Listed below are 7 single layers that contain selenium together with their net spin moment per atom and mean nearest-neighbour distance, as calculated with PBEsol in the unnamed code.

```
crystal     net moment per atom (μB)  mean nearest-neighbour distance (Å)
VSe2                            0.14                                 2.46
VW2Se3S3                        0.06                                 2.40
VWSe4                           0.10                                 2.48
Mn2SbPSe6                       0.80                                 2.41
Fe2TeSe                         0.90                                 2.41
LaNdSe6                         0.36                                 2.86
VCr2Te4SeS                      0.50                                 2.47
```

The net spin moment per atom does not follow the mean nearest-neighbour distance in any recognisable way across this set.